## Calculated bulk modulus and minimum optical phonon frequency of crystals of four elements

The values in this table are calculated bulk modulus and minimum optical phonon frequency for 11 crystals of four elements, obtained with GFN1-xTB as implemented in tblite.

```json
[
  {"crystal": "Ti2MoSnS8 (C2/m)", "bulk modulus (GPa)": 32.5, "min. optical phonon at Γ (cm⁻¹)": -81},
  {"crystal": "AlGa2As2P (Pm)", "bulk modulus (GPa)": 57.3, "min. optical phonon at Γ (cm⁻¹)": 45},
  {"crystal": "TaWMo2S8 (P-6m2)", "bulk modulus (GPa)": 58.2, "min. optical phonon at Γ (cm⁻¹)": 12},
  {"crystal": "NbW2MoS8 (P3m1)", "bulk modulus (GPa)": 58.3, "min. optical phonon at Γ (cm⁻¹)": 11},
  {"crystal": "AlGa3SbAs3 (P3m1)", "bulk modulus (GPa)": 59.1, "min. optical phonon at Γ (cm⁻¹)": 19},
  {"crystal": "TaW2MoS8 (Pmm2)", "bulk modulus (GPa)": 60.6, "min. optical phonon at Γ (cm⁻¹)": 21},
  {"crystal": "AlGa4As3P2 (I-4m2)", "bulk modulus (GPa)": 61.7, "min. optical phonon at Γ (cm⁻¹)": 54},
  {"crystal": "Ga4SbAsP2 (I-42m)", "bulk modulus (GPa)": 62.8, "min. optical phonon at Γ (cm⁻¹)": 63},
  {"crystal": "Al3Ga3AsP5 (P1)", "bulk modulus (GPa)": 63.5, "min. optical phonon at Γ (cm⁻¹)": 85},
  {"crystal": "Al5InAs4P2 (Pmm2)", "bulk modulus (GPa)": 68.0, "min. optical phonon at Γ (cm⁻¹)": 29},
  {"crystal": "Al4SbAsP2 (I-42m)", "bulk modulus (GPa)": 69.6, "min. optical phonon at Γ (cm⁻¹)": 63}
]
```

Across the table, the bulk modulus tends to be higher in crystals whose minimum optical phonon frequency is higher. Compare AlGa2As2P and AlGa3SbAs3: the minimum optical phonon frequency is 45 cm⁻¹ for AlGa2As2P and 19 cm⁻¹ for AlGa3SbAs3, while the bulk modulus is 57.3 GPa and 59.1 GPa. So the crystal with the higher minimum optical phonon frequency here has the lower bulk modulus. The same holds for AlGa4As3P2 and Al5InAs4P2: although the minimum optical phonon frequency of AlGa4As3P2 is higher, at 54 cm⁻¹ against 29 cm⁻¹ for Al5InAs4P2, the bulk modulus of AlGa4As3P2 is lower, at 61.7 GPa against 68.0 GPa. The highest minimum optical phonon frequency in the table belongs to Al3Ga3AsP5, at 85 cm⁻¹, and the lowest to Ti2MoSnS8, at -81 cm⁻¹.

Where the table gives a negative frequency, the mode is imaginary, and the structure in this form is therefore not stable.